Using CP2K, the density, density of states near the Fermi level and volume per atom were calculated at the PBE level for 6 crystals that contain titanium, and the values are summarised in the following table. The volumes obtained with PBE tend to be slightly larger than measured ones, so the densities are correspondingly slightly underestimated.

```
crystal,density (g/cm³),DOS within 0.2 eV of the Fermi level (states/eV per atom),volume per atom (Å³)
TiAl3 (P4/mmm),3.25,0.77,16.454
Ti3Al4 (C2/m),3.65,0.74,16.325
Ti2TaMoSi4 (Pmm2),6.63,0.44,15.172
Ti2Ni3PdSi2 (Pmm2),6.99,0.56,12.893
Ti2CN (R3m),4.00,0.42,12.631
TiNb3WC5 (R3m),8.74,0.35,10.835
```

The density of states near the Fermi level and the volume per atom broadly increase together across the table. This tendency is not without exceptions. Ti2Ni3PdSi2 has a higher density of states near the Fermi level than Ti2TaMoSi4 (0.56 states/eV per atom against 0.44 states/eV per atom), yet its volume per atom is smaller (12.893 Å³ against 15.172 Å³). At 16.454 Å³, the volume per atom of TiAl3 is the largest in the set. The smallest value, 10.835 Å³, belongs to TiNb3WC5.